Calculated with r2SCAN in VASP, the density of states near the Fermi level, mean nearest-neighbour distance and formation energy of 16 crystals that contain tantalum are collected in the table below. The column for mean atomic mass follows from each formula and is not an output of the calculations.

```
crystal     structure  DOS within 0.2 eV of the Fermi level (states/eV per atom)  mean nearest-neighbour distance (Å)  formation energy (eV/atom)  mean atomic mass (u)
TaN             P-62m                                                       0.09                               2.0849                      −1.373                  97.5
TiTaNbC3         P3m1                                                       0.31                               2.2065                      −0.855                  59.6
ZrHf2TaSi4       Pmmm                                                       0.45                               2.6692                      −0.399                  92.7
Ta2Mo5         I4/mmm                                                       0.48                               2.7456                      −0.153                 120.2
TaNbW2C4         P2/m                                                       0.39                               2.1988                      −0.243                  86.2
Ba2TaSnO6      P4/mmm                                                       0.06                               2.2035                      −2.832                  67.0
TaPt        CsCl type                                                       1.31                               2.7973                      −0.305                 188.0
Ta2NbCN2        P-6m2                                                       0.39                               2.2390                      −0.996                  82.5
Ta7Nb           Im-3m                                                       1.32                               2.8677                       0.011                 169.9
Ta3Nb2C5         C2/m                                                       0.33                               2.2261                      −0.716                  78.9
Ta2S5            P2/m                                                       0.49                               2.3804                      −0.760                  74.6
TaSi4C5          P3m1                                                       0.26                               1.9118                      −0.179                  35.3
ZrTaNbN3         Imm2                                                       0.33                               2.1987                      −1.394                  67.9
Ta2VC3           Immm                                                       0.42                               2.1709                      −0.649                  74.8
TaCu6W         P4/mmm                                                       0.52                               2.5804                       0.349                  93.3
TaW4Mo3          Cmmm                                                       0.41                               2.7338                      −0.035                 150.5
```

As a general tendency, a higher density of states near the Fermi level goes with a larger mean nearest-neighbour distance in this table. Compare Ta2VC3 with Ta3Nb2C5. The density of states near the Fermi level of Ta2VC3 is higher (0.42 states/eV per atom against 0.33 states/eV per atom), yet its mean nearest-neighbour distance (2.1709 Å) is smaller than that of Ta3Nb2C5 (2.2261 Å). At the top of the density of states near the Fermi level range sits Ta7Nb with 1.32 states/eV per atom. At the bottom is Ba2TaSnO6 with 0.06 states/eV per atom.